**Results for crystals that contain manganese: formation energy, volume per atom and net spin moment per atom**

Below are 8 crystals that contain manganese. Their formation energy, volume per atom and net spin moment per atom come from calculations with PBE+U, run in VASP. The mean atomic mass follows from the formula alone. No calculation of the crystal is needed for it.

```
crystal,structure,mean atomic mass (u),formation energy (eV/atom),volume per atom (Å³),net moment per atom (μB)
Na4MnTlO4,Pmn2_1,41.5,-1.533,15.4,0.4
CsMnAsO4,Pnma,46.7,-2.023,21.1,0.0
MnSnBO4,Pnma,35.5,-2.223,13.2,0.6
Ba2MnTeO6,I4/mmm,55.3,-2.508,14.3,0.0
Mn3AgF7,Imma,36.9,-2.589,14.3,0.0
MnInF5,Cmcm,37.8,-2.840,15.9,0.0
RbMn2F6,Imma,34.4,-2.951,17.1,1.0
LaMn2F8,I-42m,36.4,-3.413,14.0,0.8
```

Most crystals with a larger net spin moment per atom have a lower mean atomic mass. This is a tendency, not a strict rule. Na4MnTlO4 and Mn3AgF7 go against this tendency. Na4MnTlO4 has the larger net spin moment per atom of the two (0.4 μB and 0.0 μB), but its mean atomic mass of 41.5 u is higher than that of Mn3AgF7, which is 36.9 u.